# Table of Young's modulus and elastic constant C33 for crystals of three elements

Here we collect the Young's modulus and elastic constant C33 of 8 crystals of three elements. The values come from calculations with SevenNet-l3i5, run in SevenNet 0.13.0.

```
crystal           Young's modulus (GPa)  C33 (GPa)
Al3AsP2 (P3m1)                       98      146.9
Cs3NbO8 (I-42m)                      20       25.4
MgGeN2 (R-3m)                       226      375.9
AlIn4Sb5 (R3m)                       35       59.8
CuBiO3 (R-3c)                        93       75.0
TiAl6W (P4/mmm)                      98      178.5
Mg4GeSn (P4/mmm)                     42       63.2
TaAlN2 (P-3m1)                      424      724.3
```

The elastic constant C33 and the Young's modulus tend to rise together. A higher elastic constant C33 usually goes with a higher Young's modulus. The Young's modulus is highest for TaAlN2, at 424 GPa. It is lowest for Cs3NbO8, at 20 GPa.